Table of mean nearest-neighbour distance, density and formation energy for crystals that contain titanium

The mean nearest-neighbour distance, density and formation energy shown for these 15 crystals that contain titanium come from BEEF-vdW calculations run in VASP. Unlike the other columns, the mean atomic mass follows directly from the formula.

| crystal | structure | mean nearest-neighbour distance (Å) | density (g/cm³) | formation energy (eV/atom) | mean atomic mass (u) |
|---|---|---|---|---|---|
| TiO2 | I4_1/amd | 1.954 | 3.74 | -3.09 | 26.62 |
| HfTiO | P2/c | 2.215 | 9.54 | -1.73 | 80.79 |
| TiAl | P4/mmm | 2.821 | 3.85 | -0.42 | 37.42 |
| Ti4PdPt3Ge4 | P-43m | 2.592 | 9.01 | -0.71 | 97.80 |
| TiTaVN3 | P-6 | 2.021 | 8.40 | -1.09 | 53.63 |
| TiCu2 | P6/mmm | 2.506 | 7.11 | -0.08 | 58.32 |
| Ti3Pd | Pm-3n | 2.612 | 6.36 | -0.30 | 62.51 |
| Ti2CoRuSb2 | R3m | 2.574 | 7.52 | -0.48 | 83.21 |
| Ti3Pd2 | I4/mmm | 2.688 | 7.21 | -0.38 | 71.29 |
| TiZnO3 | R3c | 1.902 | 4.97 | -2.40 | 32.25 |
| BaNaTi2O6 | P4/mmm | 2.152 | 4.65 | -2.73 | 35.20 |
| TiWSi4 | F222 | 2.512 | 6.91 | -0.40 | 57.34 |
| Ti3CN2 | Immm | 2.130 | 5.18 | -1.43 | 30.60 |
| Ti3N | P6_322 | 2.077 | 4.70 | -0.92 | 39.40 |
| Ti2N | CdI2 type | 2.100 | 4.87 | -1.22 | 36.58 |

In most cases, a crystal with a higher density also has a higher mean atomic mass. Compared with TiAl, Ti3CN2 has the higher density (5.18 g/cm³ against 3.85 g/cm³) and still the lower mean atomic mass (30.60 u against 37.42 u).

Despite heavier atoms, TiAl has the lower density of the two. Its atoms take up more room, 16.162 Å³ per atom compared with 9.809 Å³ for Ti3CN2, and density is mean atomic mass over volume per atom. Of the crystals listed, HfTiO has the highest density, at 9.54 g/cm³, and TiO2 the lowest, at 3.74 g/cm³.